## Calculated elastic constant C11, maximum zone-centre phonon frequency without LO shift and effective hole mass of crystals of three elements

Using GPAW 26.7.0 at the PBEsol level, we have calculated the elastic constant C11, maximum zone-centre phonon frequency without LO shift and effective hole mass of 11 crystals of three elements. The results are collected in the table below. The mean atomic mass requires no calculation, as it is fixed by the chemical formula.

```
crystal               C11 (GPa)  max. phonon at Γ, no LO shift (cm⁻¹)  mean atomic mass (u)  hole mass (mₑ)
SiSnC2 (R3m)                342                                807.30                  42.7             0.4
Ag3IBr2 (I4/mmm)             65                                129.29                 101.7             0.4
VCoSi (half-Heusler)        347                                373.76                  46.0             0.7
Li6BiAs (P4/mmm)             89                                410.21                  40.7             0.3
GaAlAs2 (R3m)               133                                358.05                  61.6             0.2
MgMnTe2 (P3m1)               57                                247.95                  83.6             0.3
Cu2BrCl (P3m1)               71                                244.85                  60.6             0.5
Zn2TeSe (P3m1)               92                                213.35                  84.3             0.2
Sr3SeO2 (P-3m1)             119                                382.94                  62.3             0.6
AlGa4As5 (I-4)              118                                345.33                  68.0             0.1
VGaC2 (R3m)                 285                                801.67                  36.2             0.9
```

A higher maximum zone-centre phonon frequency without LO shift is, for the most part, accompanied by a higher elastic constant C11. Comparing Li6BiAs with GaAlAs2 illustrates a departure from the trend. With a maximum zone-centre phonon frequency without LO shift of 410.21 cm⁻¹ against 358.05 cm⁻¹, Li6BiAs might be expected to follow the pattern, yet its elastic constant C11 of 89 GPa is lower than the 133 GPa found for GaAlAs2. Values of the elastic constant C11 range from 57 GPa for MgMnTe2 to 347 GPa for VCoSi.